# Results for films with (001) faces: work function and density of states near the Fermi level

The work function and density of states near the Fermi level of 18 films with (001) faces were computed with AM05. SIESTA was used for all runs, and the table shows the results. All structures come from an earlier relaxation with PBEsol.

| crystal | crystal structure | film | work function (eV) | DOS within 0.2 eV of the Fermi level (states/eV per atom) |
|---|---|---|---|---|
| TiCr2S4(001) | C2/m | 10.6 Å | 4.66 | 0.715 |
| PdSb2(001) | Pa-3 | 12.9 Å | 4.39 | 0.312 |
| Fe(001) | bcc | 7.0 Å | 3.57 | 1.190 |
| W2C(001) | Pbcn | 7.8 Å | 3.44 | 0.615 |
| CoPt(001) | Pmma | 4.6 Å | 5.38 | 1.230 |
| Sr2VO4(001) | I4/mmm | 6.3 Å | 1.13 | 0.385 |
| WSi2(001) | I4/mmm | 11.7 Å | 4.39 | 0.487 |
| NiSi(001) | Pnma | 8.3 Å | 4.27 | 0.430 |
| Al2CuPt(001) | P2_1 | 9.6 Å | 4.33 | 0.311 |
| NbWMoSi6(001) | – | 10 Å, Nb at the surface | 4.43 | 0.458 |
| CdSe(001) | rock salt | 8.5 Å | 4.88 | 0.171 |
| Pt4Si2GeSn(001) | – | 7 Å, Sn at the surface | 4.50 | 0.357 |
| TiAu2(001) | I4/mmm | 16.9 Å | 4.97 | 1.006 |
| Sr5Si8Ge2(001) | – | 8 Å, Ge at the surface | 3.26 | 0.614 |
| MgAl4(001) | C2/m | 12.5 Å | 4.09 | 0.404 |
| TiN(001) | rock salt | 12.6 Å | 2.75 | 0.342 |
| VPt4Si2Ge(001) | – | 7 Å, V at the surface | 4.35 | 0.647 |
| Ta2WSi6(001) | C222 | 13.1 Å | 3.87 | 0.589 |

In this table, the density of states near the Fermi level and the work function show no clear relation. At the top of the range in work function is CoPt(001), with 5.38 eV. At the bottom is Sr2VO4(001), with 1.13 eV.